Runs with WC in SIESTA give the formation energy, maximum zone-centre phonon frequency without LO shift and Fermi velocity of 11 crystals of space group P4/mmm shown below.

| crystal | formation energy (eV/atom) | max. phonon at Γ, no LO shift (cm⁻¹) | mean Fermi velocity (×10⁵ m/s) |
|---|---|---|---|
| TaNbC2 | -0.70 | 623 | 8.723 |
| TiTaCN | -1.40 | 627 | 7.671 |
| Cd2Rh | -0.10 | 235 | 7.670 |
| TiNbCN | -1.36 | 615 | 7.215 |
| Al2CoAg | -0.34 | 358 | 6.393 |
| HfNiSi2 | -0.49 | 361 | 5.137 |
| TiVCN | -1.33 | 653 | 4.927 |
| Zn2TeSe | -0.24 | 175 | 4.901 |
| ZrNiSi2 | -0.53 | 374 | 4.746 |
| NbTeF2 | -1.86 | 560 | 4.699 |
| LiPSe2 | -0.44 | 378 | 4.137 |

In this set, maximum zone-centre phonon frequencies without LO shift do not follow Fermi velocities in any clear way. The maximum zone-centre phonon frequency without LO shift of TiVCN, 653 cm⁻¹, differs clearly from that of Zn2TeSe, 175 cm⁻¹, although their Fermi velocities are close (4.927 ×10⁵ m/s and 4.901 ×10⁵ m/s). Of all entries, TaNbC2 has the highest Fermi velocity, 8.723 ×10⁵ m/s, and LiPSe2 the lowest, 4.137 ×10⁵ m/s. Replacing one element by the next one down its group raises the Fermi velocity each time: TiVCN 4.927 ×10⁵ m/s, TiNbCN 7.215 ×10⁵ m/s, TiTaCN 7.671 ×10⁵ m/s.